The table lists ionisation energy, band gap and electron affinity for 11 films with (101) faces, calculated with PBE in CP2K 2026.2. The crystal structures used here had been relaxed beforehand with PBEsol.

```
crystal          crystal structure                     film  ionisation energy (eV)  band gap (eV)  electron affinity (eV)
LiMgN(101)                       –  12 Å, Li at the surface                   3.176            1.3                     1.9
BaZn2AsP(101)                    –    8 Å, P at the surface                   4.437            0.7                     3.7
InTe(101)                   I4/mcm                    8.1 Å                   4.196            0.2                     4.0
ZnGa2TeS3(101)                   –   9 Å, Te at the surface                   5.349            1.5                     3.8
Zr5Se2O8(101)                    –  15 Å, Se at the surface                   5.957            1.3                     4.6
ZnGa2S3O(101)                    –    9 Å, O at the surface                   6.475            2.3                     4.1
ZrO2(101)                        –   15 Å, O at the surface                   6.902            3.7                     3.2
ZnGa2S4(101)                     –    9 Å, S at the surface                   6.262            2.1                     4.2
BaZn2As2(101)                    –   8 Å, As at the surface                   4.416            0.6                     3.8
Li3Mg4CuN4(101)                  –  12 Å, Cu at the surface                   3.493            1.3                     2.2
Zr5S2O8(101)                     –   15 Å, S at the surface                   7.243            2.2                     5.0
```

Crystals with a higher ionisation energy tend to have a larger band gap as well, though not in every case. The comparison of BaZn2As2(101) with LiMgN(101) runs against the tendency: the ionisation energy of BaZn2As2(101) is higher (4.416 eV against 3.176 eV), whereas its band gap is smaller (0.6 eV against 1.3 eV). The largest band gap in the table belongs to ZrO2(101) (3.7 eV), the smallest to InTe(101) (0.2 eV).